**Distance to the site's neighbours and maximum gap near the Fermi level of point defects in crystals that contain bismuth**

This table summarizes calculated values of distance to the site's neighbours and maximum gap near the Fermi level for 12 point defects in crystals that contain bismuth. Each value comes from PBE, as implemented in GPAW.

```
crystal       crystal structure                             defect  mean distance to neighbours (Å)  max. gap near the Fermi level (eV)
SnBiSbTe4                     –   I-doped, sheet, cell of 28 atoms                           3.3624                               0.613
BiSbTe2Se                     –   I-doped, sheet, cell of 20 atoms                           3.3191                               0.525
NaBiTe2                    R-3m         Pb-doped, cell of 28 atoms                           3.2332                               1.060
Bi2Se3                        –                    4.76% Cl, sheet                           3.2057                               0.742
Bi2Sb2Te4SeS                  –  Pb-doped, sheet, cell of 20 atoms                           3.1845                               0.738
BiSb3Te3S3                    –  Se-doped, sheet, cell of 20 atoms                           3.0327                               0.816
BiTeI                         –                    14.3% Si, sheet                           2.9497                               0.537
SnBiSbS4                      –  As-doped, sheet, cell of 28 atoms                           2.9091                               0.490
GeBi2Te4                      –   S-doped, sheet, cell of 28 atoms                           2.7641                               0.274
BiSbS3                        –  Mg-doped, sheet, cell of 20 atoms                           2.6964                               0.703
BiBr3                         –                    12.5% Ti, sheet                           2.6130                               2.111
Al3BiO6                      R3         Sn-doped, cell of 40 atoms                           2.3000                               1.431
```

There is no evident connection here between the maximum gap near the Fermi level and the distance to the site's neighbours. The largest distance to the site's neighbours in the table belongs to I-doped SnBiSbTe4 (3.3624 Å), and the smallest to Sn-doped Al3BiO6 (2.3000 Å). For the 7 entries that contain tellurium, the mean distance to the site's neighbours comes to 3.1208 Å. The other entries average 2.7448 Å.